The layer spacing and mean nearest-neighbour distance of sheets that contain arsenic

Using SevenNet-0+D3(BJ) as implemented in SevenNet, the layer spacing and mean nearest-neighbour distance were computed for 11 sheets that contain arsenic. The table summarizes these values.

```
crystal                         form  layer spacing (Å)  mean nearest-neighbour distance (Å)
SbAsTeSe2    turned 180°, Se over Te              9.478                                 2.78
SiPbAs2                     3 layers              8.471                                 2.45
LuTlAsCl                    4 layers              7.895                                 2.83
NaBiAsBr                    3 layers              7.428                                 2.78
SbAsI6                      2 layers              6.908                                 2.82
Si3Ge3As2P4                 2 layers              6.708                                 2.32
GeAsSe                      2 layers              5.911                                 2.41
SbAsO4                      2 layers              5.472                                 1.77
As2Se3                      3 layers              4.860                                 2.49
As2S3                       2 layers              4.706                                 2.31
AsPO4                       2 layers              4.032                                 1.60
```

The values of layer spacing span the interval between AsPO4, at 4.032 Å, and SbAsTeSe2, at 9.478 Å. The layer spacing and the mean nearest-neighbour distance tend to rise together: most crystals with a larger layer spacing also have a larger mean nearest-neighbour distance. The comparison of SiPbAs2 with SbAsI6 runs against this pattern. Although SiPbAs2 has a larger layer spacing (8.471 Å versus 6.908 Å), its mean nearest-neighbour distance of 2.45 Å is smaller than that of SbAsI6 (2.82 Å).